The table lists the mean nearest-neighbour distance and elastic constant C12 of 11 crystals that contain barium, calculated with SevenNet-l3i5 in SevenNet 0.13.0.

```
crystal        structure  mean nearest-neighbour distance (Å)  C12 (GPa)
Ba3TaRu2O9        P4/mmm                               2.1754     117.62
BaCaTi2O6           P4mm                               2.0512     112.71
BaTaNO2           P4/mmm                               2.2407     100.77
Ba2HfTiO6          Fm-3m                               2.2012      98.10
Ba2HfGeO6         P4/mmm                               2.1673      88.30
Ba3HfSn2O9        P4/mmm                               2.2657      78.45
BaGa2Si2O8           P-3                               1.7472      66.66
BaPt2Se3        P4_12_12                               2.6035      50.51
Ba2ZrVS6           P-3m1                               2.6133      30.86
Ba3PbO             Pm-3m                               3.0079      28.48
Ba2Si       antifluorite                               3.4965      12.91
```

As the elastic constant C12 increases, the mean nearest-neighbour distance mostly decreases. BaTaNO2 and BaGa2Si2O8 run against this tendency: BaTaNO2 has the higher elastic constant C12 (100.77 GPa against 66.66 GPa), yet its mean nearest-neighbour distance is larger, 2.2407 Å against 1.7472 Å.